Crystals that contain bismuth: minimum direct gap, formation energy and effective electron mass

This update covers 17 crystals that contain bismuth, with the minimum direct gap, formation energy and effective electron mass of each calculated with PBE in CP2K 2026.2.

| crystal | structure | minimum direct gap (eV) | formation energy (eV/atom) | electron mass (mₑ) |
|---|---|---|---|---|
| Li6AgBiO6 | R-3m | 0.55 | -1.45 | 0.311 |
| LiZr2BiO6 | P4/mmm | 2.40 | -2.43 | 0.451 |
| LiBiO3 | R-3 | 1.25 | -1.13 | 0.354 |
| NaSr3BiO6 | R-3c | 2.05 | -2.09 | 0.435 |
| LaAl2BiO6 | I-42m | 2.39 | -2.58 | 0.292 |
| LuAlBi2O6 | R3 | 2.86 | -2.00 | 1.078 |
| YAl2BiO6 | I-42m | 2.46 | -2.58 | 0.293 |
| Ca2NbBiO6 | I4/m | 2.17 | -2.30 | 0.556 |
| YV2BiO8 | I-4 | 2.47 | -2.46 | 2.226 |
| CsLi6BiO6 | R-3m | 1.32 | -1.65 | 0.418 |
| Bi2Sb2Te5Se | Pm | 0.39 | -0.19 | 0.116 |
| KScTaBiO6 | P4mm | 2.10 | -2.14 | 0.563 |
| NaBiO2 | R-3m | 1.55 | -1.27 | 0.340 |
| TaPb2BiO6 | R-3 | 2.05 | -1.77 | 0.683 |
| LaSc2BiO6 | P3m1 | 1.97 | -2.68 | 0.597 |
| Rb2NaBiCl6 | P4/mmm | 1.63 | -1.57 | 0.245 |
| NbBiO5 | Cc | 0.69 | -1.58 | 0.685 |

None of the other crystals reaches the minimum direct gap of LuAlBi2O6, which is 2.86 eV, and none goes below that of Bi2Sb2Te5Se, which is 0.39 eV. Where the minimum direct gap is larger, the formation energy is usually lower. A case that breaks the pattern is LuAlBi2O6 next to LaSc2BiO6. Its minimum direct gap is larger, 2.86 eV compared with 1.97 eV, and still its formation energy is higher, -2.00 eV/atom compared with -2.68 eV/atom. The 3 crystals that contain aluminium have a mean minimum direct gap of 2.57 eV, compared with 1.61 eV for the rest.